# Calculated maximum zone-centre phonon frequency without LO shift, lattice parameter c and minimum optical phonon frequency for crystals of space group C2/m that contain chlorine

Listed below are 7 crystals of space group C2/m that contain chlorine with their maximum zone-centre phonon frequency without LO shift, lattice parameter c and minimum optical phonon frequency, as calculated with SevenNet-l3i5 in SevenNet 0.13.0. The column of mean atomic masses was obtained from the formulas, not from the calculations.

```
crystal      max. phonon at Γ, no LO shift (cm⁻¹)  c (Å)  min. optical phonon at Γ (cm⁻¹)  mean atomic mass (u)
Tl6Br5Cl                                     83.9   8.99                              -33                 138.4
Bi4PClO4                                    466.5   8.20                               23                  96.6
In6Br5Cl                                     80.3   8.70                              -47                  93.7
Ba4Mg2P3Cl3                                 435.9   9.51                              -37                  66.4
Y4SbClO4                                    494.4   7.94                              -37                  57.7
Y4AsClO4                                    518.3   7.84                               46                  53.0
Y4PClO4                                     546.3   7.75                               37                  48.6
```

Of the crystals listed, Ba4Mg2P3Cl3 had the largest lattice parameter c, 9.51 Å, and Y4PClO4 had the smallest lattice parameter c, 7.75 Å. The crystals with the higher maximum zone-centre phonon frequency without LO shift generally had the smaller lattice parameter c.

An exception was Ba4Mg2P3Cl3: its maximum zone-centre phonon frequency without LO shift of 435.9 cm⁻¹ was higher than the 80.3 cm⁻¹ of In6Br5Cl, yet its lattice parameter c, 9.51 Å, was larger than that of In6Br5Cl, 8.70 Å. The 4 crystals that contain oxygen had a mean lattice parameter c of 7.93 Å, the others a mean of 9.07 Å. The lattice parameter c increased at every step along Y4PClO4 7.75 Å, Y4AsClO4 7.84 Å, Y4SbClO4 7.94 Å, in which only one element changed, moving down its group. In the table of phonon frequencies, negative values stood for imaginary frequencies, which showed that the structure was not stable in this form.